## Crystals that contain holmium: net spin moment per atom outside the frozen 4f shells and volume per atom

Using VASP at the PBE+U level, we have calculated the net spin moment per atom outside the frozen 4f shells and volume per atom of 11 crystals that contain holmium, and the table below sets them side by side. The column for the mean atomic mass requires no calculation, as it is given by the formula of each crystal.

| crystal | mean atomic mass (u) | net moment per atom, without frozen 4f (μB) | volume per atom (Å³) |
|---|---|---|---|
| LiHoMn2F8 (I422) | 36 | 0.0 | 12.24 |
| RbHoFeF6 (Imma) | 47 | 0.0 | 19.68 |
| BaHoCo4O7 (Cmc2_1) | 50 | 0.1 | 13.96 |
| HoFe3B4O12 (R32) | 28 | 0.2 | 10.21 |
| Eu2HoAlCo8 (P6_3/mmc) | 81 | 0.4 | 15.44 |
| Ho2Mn2O7 (Fd-3m) | 50 | 0.5 | 11.35 |
| Ho2Mn3Sb3O14 (C2/m) | 49 | 0.6 | 12.43 |
| GdHo2AlO6 (Cmc2_1) | 61 | 0.7 | 13.38 |
| HoMnO3 (P6_3cm) | 54 | 0.8 | 12.76 |
| EuHo2Se3S (Pnma) | 107 | 1.0 | 26.48 |
| Gd3Ho2Ga3 (P6_3/mcm) | 126 | 3.0 | 26.61 |

- We can see a general tendency here: where the mean atomic mass is higher, the net spin moment per atom outside the frozen 4f shells is mostly larger as well.
- Looking closely, RbHoFeF6 and HoFe3B4O12 do not fit the pattern. The mean atomic mass is 47 u for RbHoFeF6 and 28 u for HoFe3B4O12, while the net spin moment per atom outside the frozen 4f shells is 0.0 μB for RbHoFeF6 and 0.2 μB for HoFe3B4O12, so the net spin moment per atom outside the frozen 4f shells of RbHoFeF6 is smaller.
- A further exception appears when we compare Eu2HoAlCo8 with Ho2Mn3Sb3O14. Although Eu2HoAlCo8 has a higher mean atomic mass than Ho2Mn3Sb3O14, 81 u as opposed to 49 u, its net spin moment per atom outside the frozen 4f shells is smaller, at 0.4 μB compared with 0.6 μB.